Point defects in crystals that contain caesium: change in volume per atom and distance to the site's neighbours

For 7 point defects in crystals that contain caesium, the table gives the change in volume per atom and distance to the site's neighbours. These are calculated values, obtained with PBEsol in VASP 6.6.1.

| crystal | crystal structure | defect | change in volume (%) | mean distance to neighbours (Å) |
|---|---|---|---|---|
| Cs2Te5 | Cmcm | 12.5% Ba | -2.3 | 3.7884 |
| CsIn2Ag2As3 | P-4m2 | 25% Sn, −0.75% biaxial strain in the (001) plane | 0.5 | 3.0027 |
| CsNiCl3 | P6_3/mmc | 16.7% Cu | 0.5 | 2.4236 |
| CsGaRe2O6 | P4/mmm | 8.33% N | 0.0 | 1.8496 |
| CsCdAs3O6 | R3 | 8.33% F | 9.0 | 1.8127 |
| CsBC7 | Amm2 | 3.57% P | 3.4 | 1.7013 |
| CsMn2P2 | I4/mmm | 25% As | 1.9 | 2.3612 |

The distance to the site's neighbours spans a range from 1.7013 Å for CsBC7 with 3.57% P up to 3.7884 Å for Cs2Te5 with 12.5% Ba, which mark the smallest and largest values in the set. Looking down the table, you will see that a smaller change in volume per atom mostly comes with a larger distance to the site's neighbours, although not in every case. A case that breaks the pattern is CsIn2Ag2As3 with 25% Sn. Its distance to the site's neighbours of 3.0027 Å is larger than the 1.8496 Å of CsGaRe2O6 with 8.33% N, and yet its change in volume per atom, at 0.5 %, is larger than the 0.0 % of CsGaRe2O6 with 8.33% N.